### Computed effective electron mass and layer spacing in a set of sheets that contain indium

For 8 sheets that contain indium, the effective electron mass and layer spacing were calculated with r2SCAN+D3(BJ), using the unnamed plane-wave code. The results are given in the following table.

```
crystal,form,electron mass (mₑ),layer spacing (Å)
InTe,2 layers,0.320,8.97
Ga3In3TeSe5,2 layers,0.179,8.36
GaIn3Se3S,2 layers,0.183,8.28
In2SeS,4 layers,0.187,8.23
InS,4 layers,0.213,8.13
GaInS2,4 layers,0.226,8.02
In2Se3,2 layers,0.185,7.09
InSbS,4 layers,0.206,5.61
```

No clear connection between the layer spacing and the effective electron mass is apparent in these data. The effective electron mass ranges from 0.179 mₑ for Ga3In3TeSe5 to 0.320 mₑ for InTe.